I ran PBEsol calculations in the unnamed code for 7 crystals that contain antimony, and the table collects the resulting density and volume per atom. Unlike the other values, the mean atomic mass comes straight from the chemical formula.

| crystal | structure | density (g/cm³) | volume per atom (Å³) | mean atomic mass (u) |
|---|---|---|---|---|
| Ag3Ir3Sb2 | P4mm | 14.00 | 16.95 | 142.97 |
| HfTiCo2Sb2 | R3m | 9.45 | 17.21 | 97.96 |
| RhSb2 | P2_1/c | 8.85 | 21.66 | 115.48 |
| NaLuRhSb | P-43m | 8.64 | 20.30 | 105.66 |
| BaMn2Sb2 | I4/mmm | 6.45 | 25.28 | 98.15 |
| Al2GaIn2Sb4As | C2 | 5.11 | 29.72 | 91.53 |
| ZnGaSbS | R3m | 4.99 | 24.03 | 72.23 |

The volume per atom and the density largely move against each other: the larger the one, the lower the other, as a rule. The rule does not hold for RhSb2 compared with NaLuRhSb. Its volume per atom is larger (21.66 Å³ versus 20.30 Å³), but its density is higher (8.85 g/cm³ versus 8.64 g/cm³). The rule I rely on here is simple. Divide the mean atomic mass, in u, by the volume per atom, in Å³, and multiply by 1.6605 to get the density in g/cm³. The volumes per atom range from 16.95 Å³ for Ag3Ir3Sb2 up to 29.72 Å³ for Al2GaIn2Sb4As. The volume per atom barely separates Ag3Ir3Sb2 (16.95 Å³) from HfTiCo2Sb2 (17.21 Å³). The density does, at 14.00 g/cm³ against 9.45 g/cm³.